### Calculated defect formation energy and maximum gap near the Fermi level for a set of point defects in crystals that contain tellurium

For 12 point defects in crystals that contain tellurium, the defect formation energy and maximum gap near the Fermi level listed in the table are results of calculations carried out with GPAW 26.7.0 at the PBEsol level.

| crystal | crystal structure | defect | defect formation energy (eV) | max. gap near the Fermi level (eV) |
|---|---|---|---|---|
| Ge2Sb4Te5Se3 | – | Te vacancy (site 1 of 5), sheet, cell of 27 atoms | 1.486 | 0.26 |
| ScBiSb2Te6 | – | Te vacancy (site 3 of 6), sheet, cell of 19 atoms | 2.126 | 0.30 |
| CdHgTeS | R3m | Cd interstitial, cell of 29 atoms | 0.658 | 0.32 |
| SnPb4TeSe4 | R3m | Pb vacancy (site 1 of 4), cell of 29 atoms | 1.630 | 0.32 |
| Hg4TeS3 | P-43m | Te vacancy, cell of 31 atoms | 1.565 | 0.44 |
| GeBiSbTe4 | – | Te vacancy (next to 3 Ge), sheet, cell of 27 atoms | 1.814 | 0.58 |
| Zn6TeSeS4 | P3m1 | Zn vacancy (site 3 of 6), cell of 35 atoms | 2.860 | 0.92 |
| Zn3HgTe2Se2 | Pmm2 | Te vacancy (next to 2 Hg and 2 Zn), cell of 31 atoms | 1.448 | 0.99 |
| MgZnTe2 | P3m1 | Mg vacancy, cell of 35 atoms | 3.411 | 1.20 |
| Ga2TeS2 | I4_1md | Te vacancy, cell of 29 atoms | 2.052 | 1.72 |
| AlGaTe2 | – | Al-on-Ga antisite, sheet, cell of 36 atoms | 0.020 | 1.83 |
| Rb2Te | antifluorite | Rb vacancy, cell of 23 atoms | 1.198 | 1.96 |

The maximum gap near the Fermi level spans the range from 0.26 eV for the Te vacancy in Ge2Sb4Te5Se3 to 1.96 eV for the Rb vacancy in Rb2Te. The defect formation energies do not follow the maximum gaps near the Fermi level in any recognisable way across these crystals.

The defect energies are for neutral defects, with atoms exchanged with the pure elements.